### Minimum direct gaps of crystals that contain niobium

We used Quantum ESPRESSO 7.5 with AM05 to calculate the minimum direct gaps of 10 crystals that contain niobium, and the table summarizes what came out. All structures were relaxed with PBE before these calculations. The column of mean atomic masses is derived from the formulas, not from the calculations.

\begin{tabular}{lrr}
\hline
crystal & minimum direct gap (eV) & mean atomic mass (u) \\
\hline
Ba2ScNbO6 (P4/mmm) & 0.71 & 51 \\
La3NbO7 (Cmcm) & 3.06 & 57 \\
Lu3NbO7 (Cmcm) & 2.92 & 66 \\
Li2TaNbO6 (Amm2) & 3.41 & 38 \\
Li2TaNbO6 (R3) & 3.53 & 38 \\
LaNbO4 (P-4m2) & 2.06 & 49 \\
Li2NbBiO6 (R-3) & 1.48 & 41 \\
NbAlO4 (P-4m2) & 2.15 & 31 \\
ScNbPb2O6 (Pmm2) & 2.40 & 65 \\
TaNbO5 (P2\_1/m) & 2.10 & 51 \\
\hline
\end{tabular}

Sorting the crystals by minimum direct gap gives no clear ordering of the mean atomic mass. Of all the crystals listed, Li2TaNbO6 (R3) has the largest minimum direct gap (3.53 eV) and Ba2ScNbO6 the smallest (0.71 eV).